Results for films with (001) faces that contain tin: ionisation energy and electron affinity

This section turns to 8 films with (001) faces that contain tin, whose ionisation energy and electron affinity were computed with PBEsol as implemented in VASP 6.6.1 and are listed in the table that follows.

```
crystal,crystal structure,film,ionisation energy (eV),electron affinity (eV)
SnO2(001),–,"8 Å, O at the surface",7.3,6.58
CdSnO3(001),Pnma,11.0 Å,6.7,5.91
Sn3S2O4(001),–,"8 Å, S at the surface",6.6,5.75
Ge3Sn3S4O8(001),–,"8 Å, S at the surface",6.2,5.75
SnF2(001),P4_12_12,10.2 Å,5.5,2.65
SnSiO4(001),P-42_1m,11.9 Å,5.2,5.18
Sn(001),diamond,"16.3 Å, H-capped",4.6,4.48
SnTe2(001),Pa-3,7.5 Å,4.3,3.78
```

There is a general tendency for the ionisation energy to increase along with the electron affinity: a larger electron affinity usually goes together with a higher ionisation energy. An exception can be seen in Sn(001) compared with SnF2(001), since Sn(001) has a larger electron affinity (4.48 eV as opposed to 2.65 eV) but a lower ionisation energy (4.6 eV as opposed to 5.5 eV). Within this set, SnO2(001) has the largest electron affinity, at 6.58 eV, whereas SnF2(001) has the smallest electron affinity, at 2.65 eV.